Below are calculated values of the longitudinal speed of sound, maximum zone-centre phonon frequency without LO shift and elastic constant C12 for 15 crystals that contain germanium. The method throughout was SevenNet-0, run in SevenNet.

<table>
<tr><th>crystal</th><th>structure</th><th>longitudinal speed of sound (km/s)</th><th>max. phonon at Γ, no LO shift (cm⁻¹)</th><th>C12 (GPa)</th></tr>
<tr><td>LaNi2SiGe</td><td>I4mm</td><td>4.79</td><td>304.2</td><td>80</td></tr>
<tr><td>Ti3Co3SiGe2</td><td>P-6</td><td>5.92</td><td>353.8</td><td>130</td></tr>
<tr><td>ZrGeO4</td><td>I-4m2</td><td>6.85</td><td>684.7</td><td>108</td></tr>
<tr><td>InAg2Ge</td><td>P4/mmm</td><td>3.00</td><td>118.5</td><td>71</td></tr>
<tr><td>Mn3CdGe2</td><td>P6/mmm</td><td>4.39</td><td>294.2</td><td>48</td></tr>
<tr><td>Co3W3Si2Ge</td><td>P-62m</td><td>4.95</td><td>376.4</td><td>210</td></tr>
<tr><td>V6GeSn</td><td>Pm-3</td><td>5.64</td><td>223.7</td><td>134</td></tr>
<tr><td>GeO2</td><td>rutile</td><td>7.67</td><td>775.8</td><td>135</td></tr>
<tr><td>ScNi2Ge2</td><td>I4/mmm</td><td>4.83</td><td>262.3</td><td>108</td></tr>
<tr><td>MgGeO2</td><td>R-3m</td><td>6.31</td><td>647.4</td><td>52</td></tr>
<tr><td>Hf3Ge3N8</td><td>P-6</td><td>5.21</td><td>806.4</td><td>136</td></tr>
<tr><td>Ge2SeS</td><td>R-3m</td><td>4.53</td><td>164.2</td><td>24</td></tr>
<tr><td>Ti3Co3Si2Ge</td><td>P-6</td><td>6.13</td><td>389.0</td><td>128</td></tr>
<tr><td>MgHfCdGeO6</td><td>R3</td><td>6.24</td><td>718.9</td><td>127</td></tr>
<tr><td>CoSiGe</td><td>half-Heusler</td><td>5.03</td><td>266.4</td><td>127</td></tr>
</table>

The longitudinal speed of sound is highest for GeO2 (7.67 km/s) and lowest for InAg2Ge (3.00 km/s). Longitudinal speed of sound and maximum zone-centre phonon frequency without LO shift broadly go together here: a higher longitudinal speed of sound usually comes with a higher maximum zone-centre phonon frequency without LO shift. It does not hold for V6GeSn against LaNi2SiGe: longitudinal speed of sound 5.64 km/s against 4.79 km/s, but maximum zone-centre phonon frequency without LO shift 223.7 cm⁻¹ against 304.2 cm⁻¹, so the maximum zone-centre phonon frequency without LO shift of V6GeSn is lower. Ti3Co3Si2Ge and MgHfCdGeO6 have almost the same longitudinal speed of sound (6.13 km/s and 6.24 km/s), yet their values of maximum zone-centre phonon frequency without LO shift differ clearly: 389.0 cm⁻¹ against 718.9 cm⁻¹.